# Data for crystals with the zinc-blende structure: shear modulus, maximum zone-centre phonon frequency without LO shift and bulk modulus

The following table contains calculated values of the shear modulus, maximum zone-centre phonon frequency without LO shift and bulk modulus for 7 crystals with the zinc-blende structure. The calculations were carried out in GPAW with r2SCAN.

| crystal | shear modulus (GPa) | max. phonon at Γ, no LO shift (cm⁻¹) | bulk modulus (GPa) |
|---|---|---|---|
| MgS | 21.1 | 337 | 60.1 |
| InP | 34.6 | 296 | 69.1 |
| ZnSe | 30.8 | 205 | 65.6 |
| CdSe | 15.3 | 164 | 52.4 |
| CdTe | 14.4 | 137 | 41.0 |
| HgSe | 13.4 | 118 | 49.8 |
| HgTe | 13.7 | 101 | 40.3 |

The highest maximum zone-centre phonon frequency without LO shift in the table is found for MgS (337 cm⁻¹), the lowest for HgTe (101 cm⁻¹). As a rule, the crystals with the higher bulk modulus are also those with the higher maximum zone-centre phonon frequency without LO shift.

This does not hold for InP and MgS. The bulk modulus of InP is higher (69.1 GPa against 60.1 GPa), but its maximum zone-centre phonon frequency without LO shift is lower (296 cm⁻¹ against 337 cm⁻¹). Along ZnSe 205 cm⁻¹, CdSe 164 cm⁻¹, HgSe 118 cm⁻¹, where only one element moves down its group, each step is accompanied by a fall in the maximum zone-centre phonon frequency without LO shift.